Calculated work function, surface energy and mean nearest-neighbour distance for films with (100) faces

This table covers 11 films with (100) faces. Their work function, surface energy and mean nearest-neighbour distance come from r2SCAN calculations run in VASP 6.6.1.

```
crystal        crystal structure    film  work function (eV)  surface energy (J/m²)  mean nearest-neighbour distance (Å)
RuB2(100)                   Pmmn   8.6 Å                5.03                  2.672                               1.8855
Sc3Al2N5(100)               C2/m   4.4 Å                3.28                  3.539                               1.9494
NbNi3(100)                  Pmmn   4.2 Å                4.81                  2.358                               2.4290
Cu5Pt(100)                  C2/m  20.9 Å                4.51                  1.723                               2.5025
W2MoSi6(100)                Fmmm   4.5 Å                4.52                  2.347                               2.5312
LaInO(100)                P4/nmm   6.1 Å                2.81                  0.754                               2.5400
NbAs2(100)                  C2/m   4.1 Å                5.12                  1.080                               2.5537
RuMo(100)                     C2  14.0 Å                4.25                  2.850                               2.5699
ZrSiS(100)                P4/nmm  16.0 Å                4.61                  1.708                               2.5766
GaAu(100)                   Pnma   9.1 Å                4.38                  0.917                               2.5769
NaGa4(100)                I4/mmm   4.2 Å                3.67                  0.652                               2.6449
```

NaGa4(100) has the largest mean nearest-neighbour distance, 2.6449 Å, while RuB2(100) has the smallest, 1.8855 Å. In most pairs, the crystal with the larger mean nearest-neighbour distance has the lower surface energy. Compare RuMo(100) with Cu5Pt(100): the mean nearest-neighbour distance is 2.5699 Å against 2.5025 Å, while the surface energy is 2.850 J/m² against 1.723 J/m², so RuMo(100) has the higher surface energy despite the larger mean nearest-neighbour distance. NbAs2(100) and RuMo(100) match closely in mean nearest-neighbour distance (2.5537 Å, 2.5699 Å) yet not in surface energy (1.080 J/m², 2.850 J/m²).